# Point defects in crystals that contain sodium and their change in volume per atom and density of states near the Fermi level

The following table contains calculated change in volume per atom and density of states near the Fermi level for 8 point defects in crystals that contain sodium. All calculations used PBE and were run in the unnamed plane-wave code.

\begin{tabular}{lrrrr}
\hline
crystal & crystal structure & defect & change in volume (\%) & DOS within 0.4 eV of the Fermi level (states/eV per atom) \\
\hline
NaFeO2 & R-3m & As-doped, cell of 28 atoms & 6.10 & 0.39 \\
NaSc2AgTe4 & P4/mmm & I-doped, cell of 32 atoms & 0.96 & 0.31 \\
NaLiSn4As4 & P2/m & In-doped, cell of 30 atoms & 0.66 & 0.28 \\
NaScBi2Sb2 & Amm2 & 10\% Pb & 0.63 & 0.39 \\
NaBi & P4/mmm & Zr-doped, cell of 32 atoms & 0.62 & 0.40 \\
Na6ZnSn2 & C2/m & 25\% Sb & -0.54 & 0.25 \\
NaAu2 & cubic Laves & Hf-doped, cell of 24 atoms & -1.17 & 0.37 \\
NaSc2AgTe2Se2 & P4/mmm & Ni-doped, cell of 32 atoms & -1.56 & 0.31 \\
\hline
\end{tabular}

No clear relation between the change in volume per atom and the density of states near the Fermi level is apparent in this table.